For 10 crystals that contain zinc, the band gap and volume per atom were calculated at the PBEsol level using the unnamed code. The results are collected in the following table. The mean atomic mass column is derived from the formula of each crystal, not calculated.

```
crystal            mean atomic mass (u)  band gap (eV)  volume per atom (Å³)
Mg3ZnSi4N8 (P1)                      23            3.7                10.554
MgZn3SiSnO8 (R3m)                    35            1.6                10.579
ZnSnO3 (C2/m)                        46            0.8                12.217
ZnO (P4_2/mnm)                       41            0.7                12.321
ZnAgPt2 (P4/mmm)                    141            0.0                14.935
Zn6As3P (R-3m)                       65            0.0                19.294
ZnAs2 (I4_122)                       72            0.3                20.788
Zn3Hg2S5 (R3m)                       76            0.3                21.514
BaZn2Ni (R3m)                        82            0.0                21.741
Mg2ZnSn2 (P2/c)                      70            0.0                23.343
```

As a rule, though not without exception, a crystal with a larger band gap has a smaller volume per atom. Compare Zn3Hg2S5 and ZnAgPt2: the band gap is 0.3 eV for Zn3Hg2S5 and 0.0 eV for ZnAgPt2, so Zn3Hg2S5 has the larger band gap. Its volume per atom, however, is larger: 21.514 Å³ against 14.935 Å³. Averaged over the 3 crystals that contain magnesium, the band gap is 1.8 eV, compared with 0.3 eV for the remaining crystals.